## Calculated bulk modulus, shear modulus and density of states near the Fermi level of crystals of space group I4/mmm

For 11 crystals of space group I4/mmm, the bulk modulus, shear modulus and density of states near the Fermi level were calculated with PBE using the unnamed code, and the results are given below.

```
crystal   bulk modulus (GPa)  shear modulus (GPa)  DOS within 0.2 eV of the Fermi level (states/eV per atom)
In4Ag                  38.78                 3.84                                                       0.40
Y2InPb5                49.45                14.17                                                       0.57
YScPb                  59.75                34.51                                                       1.33
YScSn                  63.80                37.66                                                       1.30
YScGe                  71.76                47.83                                                       1.25
YScSi                  74.26                49.24                                                       1.27
TaAl3                 132.12               103.77                                                       0.16
NbGe2                 139.15               114.20                                                       0.32
Co2Au                 166.80                58.60                                                       0.87
Sc3BN4                170.42               113.49                                                       0.03
Fe4Co3Ni              188.72                65.14                                                       1.05
```

Crystals with a higher shear modulus tend to have a higher bulk modulus as well. An exception to this tendency is NbGe2: its shear modulus is higher than that of Fe4Co3Ni (114.20 GPa against 65.14 GPa), yet its bulk modulus is lower (139.15 GPa against 188.72 GPa). The series YScSi 74.26 GPa, YScGe 71.76 GPa, YScSn 63.80 GPa, YScPb 59.75 GPa differs only in one element, taken from successive periods of the same group. The bulk modulus becomes smaller at every step.